Ionisation energy, minimum direct gap and electron affinity, films with (101) faces

The ionisation energy, minimum direct gap and electron affinity of 21 films with (101) faces were calculated with HSE06@PBE, using GPAW 26.7.0, and are given in the table. Relaxation of the structures was done earlier, with PBEsol.

| crystal | crystal structure | film | ionisation energy (eV) | minimum direct gap (eV) | electron affinity (eV) |
|---|---|---|---|---|---|
| BeO(101) | P4_2/mnm | 11.6 Å | 8.6 | 7.25 | 1.340 |
| ZrSiO4(101) | I4_1/a | 12.9 Å | 7.2 | 5.75 | 1.527 |
| BaSrCl4(101) | P4/mmm | 4.1 Å | 8.0 | 6.27 | 1.752 |
| LiMgN(101) | P4_2/mmc | 11.5 Å | 4.1 | 2.24 | 1.814 |
| HfGeO4(101) | I4_1/a | 8.8 Å | 7.5 | 5.20 | 2.411 |
| KAlTe2(101) | I4/mcm | 10.7 Å | 5.2 | 2.74 | 2.563 |
| SiO2(101) | rutile | 9.0 Å | 8.4 | 5.76 | 2.637 |
| Bi2SeO2(101) | I4/mmm | 11.1 Å | 5.1 | 2.20 | 2.988 |
| InTlSe2(101) | I4/mcm | 7.8 Å | 5.3 | 2.20 | 3.407 |
| ZnGa2TeS3(101) | – | 9 Å, Te at the surface | 6.0 | 2.41 | 3.575 |
| NaGaTe2(101) | I4/mcm | 10.4 Å | 5.3 | 1.71 | 3.799 |
| ZnGa2S3O(101) | – | 9 Å, O at the surface | 7.6 | 3.75 | 3.804 |
| ZnGa2S4(101) | – | 9 Å, S at the surface | 7.0 | 3.22 | 3.832 |
| GaTlTe2(101) | I4/mcm | 10.5 Å | 4.9 | 1.38 | 3.969 |
| LaBiSe2O(101) | P4/nmm | 7.9 Å | 4.8 | 0.83 | 3.984 |
| NaMgAs(101) | P4/nmm | 11.2 Å | 5.2 | 1.10 | 4.147 |
| Zr5S2O8(101) | – | 15 Å, S at the surface | 7.7 | 3.54 | 4.165 |
| In2CdSe4(101) | I-42m | 15.5 Å | 6.3 | 1.63 | 4.648 |
| PtS(101) | P4_2/mmc | 12.1 Å | 6.1 | 1.67 | 4.790 |
| Pt3SeS2(101) | – | 9 Å, Se at the surface | 5.8 | 0.99 | 4.848 |
| GeO2(101) | rutile | 4.8 Å | 10.3 | 5.28 | 5.019 |

Crystals with a higher ionisation energy mostly have a larger minimum direct gap, with some exceptions. Compare Pt3SeS2(101) and LiMgN(101). Pt3SeS2(101) has a higher ionisation energy (5.8 eV vs 4.1 eV), but its minimum direct gap is smaller: 0.99 eV vs 2.24 eV. A further exception is In2CdSe4(101) versus KAlTe2(101). Despite the higher ionisation energy of In2CdSe4(101), 6.3 eV against 5.2 eV, its minimum direct gap is smaller, 1.63 eV against 2.74 eV. For the 9 crystals that contain oxygen, mean ionisation energy is 7.5 eV. For all others it is 5.8 eV.